Here we have 11 point defects in crystals that contain barium. Their maximum atomic spin moment and gap between filled and empty levels were computed with r2SCAN, using VASP 6.6.1. The structures used here had already been relaxed with PBEsol.

| crystal | crystal structure | defect | max. spin moment of an atom (μB) | gap between filled and empty levels (eV) |
|---|---|---|---|---|
| Ba3Zr2O7 | I4/mmm | As-doped, cell of 24 atoms | 0.37 | 0.229 |
| Ba2TeS | R-3m | 25% As, −0.75% biaxial strain in the (0001) plane | 0.33 | 0.000 |
| Ba2BrClF2 | P4mm | O-doped, cell of 24 atoms | 0.75 | 2.247 |
| BaI2 | P-62m | 16.7% Te | 0.43 | 0.571 |
| BaCl2 | Pnma | 12.5% La | 0.39 | 0.444 |
| Ba2PCl | R-3m | 25% O | 0.24 | 0.000 |
| BaLa2MnS5 | I4/mcm | Lu-doped, cell of 36 atoms | 4.13 | 0.927 |
| BaClF | P4/nmm | Ba vacancy, cell of 23 atoms | 0.27 | 0.000 |
| BaCaTi2O6 | Amm2 | N-doped, cell of 30 atoms | 0.51 | 0.628 |
| BaNa2S2 | P-3m1 | Na vacancy, cell of 29 atoms | 0.08 | 0.000 |
| Ba2SrTi3O9 | P4mm | Ba vacancy (site 2 of 2), cell of 29 atoms | 0.16 | 0.000 |

As a rule, crystals with a larger gap between filled and empty levels here also have a larger maximum atomic spin moment, though not every pair follows it. The tendency does not hold for O-doped Ba2BrClF2 and Lu-doped BaLa2MnS5. The gap between filled and empty levels is 2.247 eV for O-doped Ba2BrClF2 and 0.927 eV for Lu-doped BaLa2MnS5, while the maximum atomic spin moment is 0.75 μB and 4.13 μB respectively, so the maximum atomic spin moment of O-doped Ba2BrClF2 is smaller. If we split the table, the 3 crystals that contain sulfur average 1.51 μB in maximum atomic spin moment, the remaining ones 0.39 μB.